The table holds the elastic constant C13, formation energy and shear modulus of 17 crystals of space group I4/mmm. All values are my own calculations with MACE-MPA-0, run in MACE.

```
crystal	C13 (GPa)	formation energy (eV/atom)	shear modulus (GPa)
Ti4CdP4S	38	-0.656	19.8
ZrPt8	205	-0.493	74.2
BaBe2As2	53	-0.618	32.7
VCo4Si10	136	-0.386	65.6
VSi2	112	-0.428	117.1
Ti2NbN3	115	-1.508	134.9
Lu2CuO4	58	-2.874	54.8
Ba3Zr2Te7	28	-1.260	16.0
PrPd2Sb2	68	-0.797	22.5
Sc4Sb2O	55	-1.462	17.2
Co2Cu2Ru	148	0.218	73.4
V8Au	129	-0.019	49.5
NbAs2	87	-0.372	88.7
Ni2Pd	159	0.026	81.2
Nb4VN5	165	-0.938	88.8
Sr4As2O	26	-1.650	28.8
Ca8Sb4H2O	18	-1.260	30.8
```

Of all entries, ZrPt8 comes out with the highest elastic constant C13 (205 GPa), while Ca8Sb4H2O has the lowest (18 GPa). As a rule, a higher shear modulus goes with a higher elastic constant C13 in this table. An exception I find is Ti2NbN3, whose shear modulus (134.9 GPa) is higher than that of ZrPt8 (74.2 GPa) while its elastic constant C13 (115 GPa) is lower than that of ZrPt8 (205 GPa). NbAs2 and Nb4VN5 have nearly the same shear modulus (88.7 GPa and 88.8 GPa), but clearly different values of elastic constant C13: 87 GPa and 165 GPa.